For each of 12 films that contain titanium, the density of states near the Fermi level, mean nearest-neighbour distance and work function were calculated with PBEsol in VASP 6.6.1 and entered in the table below.

```
crystal	crystal structure	film	DOS within 0.2 eV of the Fermi level (states/eV per atom)	mean nearest-neighbour distance (Å)	work function (eV)
HfTi2(100)	–	7 Å, Ti at the surface	1.785	2.7818	4.57
Ti2SiGe(010)	P-6m2	7.0 Å	1.077	2.4416	3.46
TiNi(010)	–	10 Å, Ni at the surface	1.015	2.4342	4.35
TiMoN(110)	Imma	4.5 Å	0.972	1.9525	3.70
Ti2Al3Ru(010)	–	12 Å, Ru at the surface	0.794	2.6836	4.42
Ti5MoN6(100)	C2/m	4.5 Å	0.733	2.0405	3.38
HfTiSiC(100)	Pmn2_1	9.1 Å	0.684	2.0101	3.37
TiTaSiC(11-20)	–	7 Å, C at the surface	0.635	2.1859	4.77
TiSi2(010)	Fddd	8.2 Å	0.530	2.4928	4.56
Ti3CN2(100)	C2/m	9.0 Å	0.405	2.0390	3.73
Ti2Nb3CN4(010)	Immm	8.6 Å	0.383	2.1025	3.14
TiTaC2(110)	P4/mmm	8.8 Å	0.242	2.1174	3.89
```

The mean nearest-neighbour distance and the work function broadly go together: crystals whose mean nearest-neighbour distance is larger mostly have a larger work function. An exception is Ti2Nb3CN4(010): its mean nearest-neighbour distance is larger than that of TiMoN(110) (2.1025 Å against 1.9525 Å), yet its work function is smaller (3.14 eV against 3.70 eV). A further exception is Ti2SiGe(010): its mean nearest-neighbour distance of 2.4416 Å is larger than the 2.1174 Å of TiTaC2(110), yet its work function of 3.46 eV is smaller than the 3.89 eV of TiTaC2(110).